Listed are 14 crystals that contain nitrogen with their density and density of states near the Fermi level, as calculated with HISS+SOC in the unnamed code. The column for mean atomic mass reflects the formula alone, not the calculations.

```
crystal  structure  density (g/cm³)  DOS within 0.2 eV of the Fermi level (states/eV per atom)  mean atomic mass (u)
Ti3MoN4      P-6m2            6.468                                                       0.27                 36.95
V3MoN4       P-6m2            7.384                                                       0.17                 38.10
V6CN2        P-31m            6.304                                                       0.29                 38.41
AlWN2         P3m1            9.130                                                       0.45                 59.71
Nb6CN2       P-31m            8.274                                                       0.26                 66.38
TaAlN       P4/nmm            9.303                                                       0.23                 73.98
WMoN2         P3m1           11.162                                                       0.41                 76.95
TiTaN       P4/nmm           10.796                                                       0.38                 80.94
TaCrN       P4/nmm           12.662                                                       0.27                 82.32
Ta3MoN4      P-6m2           13.904                                                       0.27                 86.85
W3MoN4       P-6m2           14.733                                                       0.38                 87.94
TaNbN       P4/nmm           12.347                                                       0.42                 95.95
TaMoN       P4/nmm           13.332                                                       0.20                 96.97
Ta6CN2       P-31m           15.695                                                       0.25                125.08
```

V3MoN4 has the lowest density of states near the Fermi level (0.17 states/eV per atom), and AlWN2 the highest (0.45 states/eV per atom). Across the table, density of states near the Fermi level does not follow mean atomic mass in any evident way. Crystals that contain tungsten, 3 in number, average a density of states near the Fermi level of 0.41 states/eV per atom, the others 0.27 states/eV per atom.